Effective electron mass and mean nearest-neighbour distance of crystals that contain gallium

Calculations with PBE in VASP give the effective electron mass and mean nearest-neighbour distance of the 15 crystals that contain gallium shown in the table.

```
crystal             electron mass (mₑ)  mean nearest-neighbour distance (Å)
ScAl3Ga2B2N8 (Cm)                  0.8                               1.7408
Ga2InB3N6 (P3m1)                   0.5                               1.6924
ScGaO3 (Cm)                        0.4                               1.9653
Sc4GaN5 (C2/m)                     0.3                               2.2198
YGaO3 (P3m1)                       0.3                               2.0044
Zn2Al2GaInO8 (Cm)                  0.2                               1.9438
YAlGa2N4 (I-4m2)                   0.2                               2.0404
Al2GaAsN2 (P2_1)                   0.2                               2.0223
Zn3GaInO6 (R3m)                    0.2                               2.0127
GaIn3O6 (Cm)                       0.2                               2.0329
ScGaIn2N4 (Cmmm)                   0.1                               2.2342
Al4Ga4As5PN2 (Cm)                  0.1                               2.1624
Al2Ga4Sb2AsP3 (Cm)                 0.1                               2.4491
Ga5As2P3 (R3m)                     0.1                               2.4072
GaIn3P4 (Pm)                       0.1                               2.4846
```

In general, the larger the effective electron mass, the smaller the mean nearest-neighbour distance, although the trend is not strict. An exception: Sc4GaN5 has a larger effective electron mass than Zn2Al2GaInO8 (0.3 mₑ and 0.2 mₑ), but the mean nearest-neighbour distance of Sc4GaN5, 2.2198 Å, is larger than that of Zn2Al2GaInO8, 1.9438 Å. At one end of the mean nearest-neighbour distance range stands GaIn3P4 with 2.4846 Å. At the other end stands Ga2InB3N6 with 1.6924 Å. The calculations leave open whether each of these crystals can be made. Some exist only on paper.